For 9 molybdenum-doped crystals, the change in volume per atom, substitution energy and density of states near the Fermi level were calculated with PBE, using Quantum ESPRESSO. The values are collected below.

| crystal | crystal structure | defect | change in volume (%) | substitution energy (eV) | DOS within 0.4 eV of the Fermi level (states/eV per atom) |
|---|---|---|---|---|---|
| Al4W | I4/m | Mo-doped, cell of 25 atoms | 0.0 | -0.531 | 0.46 |
| V | bcc | Mo-doped, cell of 32 atoms | 0.5 | -0.324 | 1.58 |
| NbWCN | P3m1 | Mo-doped, cell of 36 atoms | -0.1 | -0.178 | 0.27 |
| Ru3Re | P6_3/mmc | Mo-doped, cell of 24 atoms | 0.2 | 0.050 | 0.75 |
| Ti | hcp | Mo-doped, cell of 36 atoms | -0.4 | 0.598 | 1.30 |
| TaNb3N4 | P-6m2 | Mo-doped, cell of 32 atoms | -0.5 | 1.266 | 0.10 |
| ZrTaC2 | P4/mmm | Mo-doped, −1.6% biaxial strain in the (001) plane, cell of 32 atoms | -0.2 | 1.556 | 0.26 |
| ZrHfW4 | F-43m | Mo-doped, cell of 24 atoms | -1.0 | 1.655 | 0.51 |
| Hf3NbN4 | Pm-3m | Mo-doped, cell of 32 atoms | -0.8 | 2.878 | 0.39 |

Sorting by change in volume per atom roughly sorts by substitution energy as well, but in the opposite direction. Mo-doped V and Mo-doped Al4W go the other way. Although the change in volume per atom of Mo-doped V is larger (0.5 % versus 0.0 %), its substitution energy of -0.324 eV is higher than the -0.531 eV found for Mo-doped Al4W. The change in volume per atom ranges from -1.0 % for Mo-doped ZrHfW4 up to 0.5 % for Mo-doped V.